Calculated Young's modulus, elastic constant C33, density and elastic constant C11 of crystals of space group R3m

Below are the Young's modulus, elastic constant C33, density and elastic constant C11 of 18 crystals of space group R3m, each obtained from a PET-MAD-S 1.6 calculation in UPET. Calculations of this kind say nothing about synthesis. Some of the crystals listed exist only on paper.

| crystal | Young's modulus (GPa) | C33 (GPa) | density (g/cm³) | C11 (GPa) |
|---|---|---|---|---|
| Cd4HgTe5 | 24 | 58 | 6.1 | 53.4 |
| NaAsTeSe | 36 | 53 | 4.9 | 61.8 |
| GaIn4Bi5 | 46 | 67 | 7.0 | 63.3 |
| Zn4CdTe2S3 | 67 | 113 | 5.0 | 93.1 |
| In5AsP4 | 74 | 116 | 4.9 | 107.6 |
| GaIn4As3P2 | 75 | 118 | 5.2 | 104.6 |
| SrCuAgSi | 76 | 75 | 5.6 | 124.9 |
| Si6GePb3 | 78 | 119 | 5.5 | 100.9 |
| Al3In2As2P3 | 93 | 136 | 3.9 | 123.6 |
| Al2Ga3SbAs4 | 93 | 130 | 4.7 | 115.2 |
| In7P3N4 | 106 | 187 | 5.8 | 156.9 |
| Si6Ge7Sn | 107 | 149 | 4.2 | 135.1 |
| LuAuPF | 127 | 230 | 10.7 | 269.1 |
| MgSnN2 | 164 | 254 | 5.0 | 240.9 |
| Si7C3 | 203 | 351 | 2.9 | 210.5 |
| HfWSiC | 235 | 391 | 11.9 | 298.1 |
| ZrTaNb2N4 | 261 | 346 | 9.6 | 357.9 |
| YSc2AlN4 | 327 | 426 | 4.8 | 373.0 |

Range of the elastic constant C33: from 53 GPa for NaAsTeSe to 426 GPa for YSc2AlN4. Where the Young's modulus is higher, the elastic constant C33 is usually higher too. SrCuAgSi runs against this: its Young's modulus is higher than that of In5AsP4 (76 GPa against 74 GPa), yet its elastic constant C33 is lower (75 GPa against 116 GPa).